Crystals that contain palladium: calculated mean nearest-neighbour distance and density

For 9 crystals that contain palladium, the mean nearest-neighbour distance and density were calculated with PBE using VASP, and the values are given below.

```
crystal,structure,mean nearest-neighbour distance (Å),density (g/cm³)
Au2PdPt12,C2/m,2.80,19.831
In3Ag2Au9Pd,P3m1,2.76,12.943
PdWSi,Fmm2,2.56,12.153
Mn2PdPt,P4/mmm,2.70,11.222
Ni3Pd2PtSi3,Amm2,2.37,9.617
Sr2Pd3PtAs4,Cm,2.68,7.939
Ti2PdIrSi4,Pm,2.48,7.142
V2Pd2Si3Ge,Pm,2.44,6.576
Pd4AsP3Br4,P1,2.34,5.659
```

Where the density is higher, the mean nearest-neighbour distance is mostly larger too. One exception is given by Ni3Pd2PtSi3, whose density (9.617 g/cm³) is higher than that of Ti2PdIrSi4 (7.142 g/cm³) while its mean nearest-neighbour distance (2.37 Å) is smaller than that of Ti2PdIrSi4 (2.48 Å). For Au2PdPt12 a density of 19.831 g/cm³ was obtained, the highest in the set, and for Pd4AsP3Br4 one of 5.659 g/cm³, the lowest.